# The maximum atomic spin moments of crystals with the spinel structure

This table brings together 10 crystals with the spinel structure and their maximum atomic spin moments. The numbers come from LDA calculations run in Quantum ESPRESSO. The crystal structures had been relaxed beforehand with PBEsol. Unlike the other columns, the mean atomic mass needs no calculation: it comes straight from the formula.

| crystal | mean atomic mass (u) | max. spin moment of an atom (μB) |
|---|---|---|
| MnIn2O4 | 49.8 | 3.9 |
| AlFe2O4 | 29.0 | 3.6 |
| GeFe2O4 | 35.5 | 3.4 |
| In2FeO4 | 49.9 | 3.3 |
| Cr2FeS4 | 41.2 | 2.6 |
| Cr2CuS4 | 42.3 | 2.4 |
| Cr2CoO4 | 32.4 | 2.3 |
| Cr2CuO4 | 33.1 | 2.1 |
| NaMo2O4 | 39.8 | 0.7 |
| KMo2O4 | 42.1 | 0.5 |

The maximum atomic spin moment ranges from 0.5 μB for KMo2O4 up to 3.9 μB for MnIn2O4. For these crystals, the mean atomic mass and the maximum atomic spin moment appear to vary independently of each other.

Cr2CuS4 and KMo2O4 are almost twins in mean atomic mass (42.3 u and 42.1 u) but not in maximum atomic spin moment, where they reach 2.4 μB and 0.5 μB. The mean maximum atomic spin moment is 3.2 μB among the 4 crystals that contain iron, compared with 2.0 μB among the rest.